### Calculated longitudinal speed of sound, Young's modulus and transverse speed of sound of crystals of space group R3 that contain oxygen

The table lists the longitudinal speed of sound, Young's modulus and transverse speed of sound of 16 crystals of space group R3 that contain oxygen, calculated with MACE-MPA-0 in MACE 0.3.16. These results do not establish that every crystal listed can be synthesised. Some are known only as calculated structures.

| crystal | longitudinal speed of sound (km/s) | Young's modulus (GPa) | transverse speed of sound (km/s) |
|---|---|---|---|
| Sc2Al3In3O12 | 7.284 | 212.94 | 3.9 |
| GaFeBi2O6 | 4.343 | 114.17 | 2.3 |
| Y3AlO6 | 6.970 | 177.94 | 3.7 |
| ScAlO3 | 9.081 | 247.35 | 5.0 |
| Sc2AlInO6 | 7.713 | 213.51 | 4.2 |
| Ga3InO6 | 6.542 | 197.38 | 3.4 |
| NaRu2BiO6 | 4.947 | 113.02 | 2.4 |
| Hf2FeCuO6 | 5.114 | 120.19 | 2.4 |
| NaTaNbAgO6 | 4.387 | 77.10 | 2.2 |
| Mg2TiGeO6 | 7.932 | 210.38 | 4.4 |
| Zr4TeS3O4 | 5.547 | 108.62 | 2.7 |
| Y3InO6 | 6.294 | 150.45 | 3.2 |
| HfTiAlCuO6 | 6.325 | 173.76 | 3.2 |
| Zn2SiSnO6 | 7.390 | 251.28 | 4.0 |
| Al2SiSnO6 | 7.260 | 164.53 | 3.6 |
| LiTa2AgO6 | 4.992 | 163.02 | 2.8 |

In general, the transverse speed of sound rises with the Young's modulus, although not in every case. GaFeBi2O6 departs from this tendency: its Young's modulus is higher than that of Zr4TeS3O4 (114.17 GPa against 108.62 GPa), yet its transverse speed of sound is lower (2.3 km/s against 2.7 km/s). Zn2SiSnO6 has the highest Young's modulus in the table, at 251.28 GPa, and NaTaNbAgO6 the lowest, at 77.10 GPa. The 3 crystals that contain scandium have a mean Young's modulus of 224.60 GPa, the others a mean of 155.53 GPa.